Using Quantum ESPRESSO with PBE, I calculated the elastic constant C11 and mean nearest-neighbour distance of 12 elemental crystals, and these are the values.

```
crystal  structure  C11 (GPa)  mean nearest-neighbour distance (Å)
Tl             bcc      30.69                                3.440
In             bcc      33.82                                3.304
Sc             bcc      52.48                                3.185
Ge             fcc      58.57                                3.032
Ge         diamond     103.50                                2.493
Sn           Pm-3m     107.29                                3.086
Al             hcp     112.24                                2.857
Sb           Pm-3m     140.13                                3.112
Au          I4/mmm     164.59                                2.926
Si           Pm-3m     193.62                                2.530
Mn             bcc     267.42                                2.424
Co             hcp     353.23                                2.480
```

The mean nearest-neighbour distance and the elastic constant C11 tend to run against each other: a larger mean nearest-neighbour distance mostly comes with a lower elastic constant C11. An exception to this tendency: Sb has a mean nearest-neighbour distance of 3.112 Å, above the 2.493 Å of Ge (diamond), but its elastic constant C11 (140.13 GPa) is higher than that of Ge (diamond) (103.50 GPa). The highest elastic constant C11 I found is that of Co (353.23 GPa). The lowest elastic constant C11 is that of Tl (30.69 GPa).